Crystals that contain zirconium: maximum zone-centre phonon frequency without LO shift and Young's modulus

The table holds calculated maximum zone-centre phonon frequency without LO shift and Young's modulus for 8 crystals that contain zirconium. All runs used PET-OMAD-S in UPET.

```
crystal         structure  max. phonon at Γ, no LO shift (cm⁻¹)  Young's modulus (GPa)
ZrNiSi               Pnma                                 400.5                    237
ZrC           zinc blende                                 539.4                    117
ZrWC                 Ima2                                 560.1                    307
ZrNb7N8              Cmmm                                 624.4                    367
ZrTi2C3              Immm                                 661.3                    370
ZrBe12             I4/mmm                                 802.6                    264
Zr3Hf3Al6C10         P3m1                                 804.3                    354
ZrSi4GeN8             R3m                                 905.4                    430
```

As a rule, the Young's modulus is higher where the maximum zone-centre phonon frequency without LO shift is higher, with some exceptions. ZrBe12 and ZrNb7N8 do not fit the tendency. With 802.6 cm⁻¹ against 624.4 cm⁻¹, ZrBe12 has the higher maximum zone-centre phonon frequency without LO shift, while its Young's modulus of 264 GPa is lower than the 367 GPa of ZrNb7N8. For Young's modulus, the range runs from 117 GPa for ZrC up to 430 GPa for ZrSi4GeN8.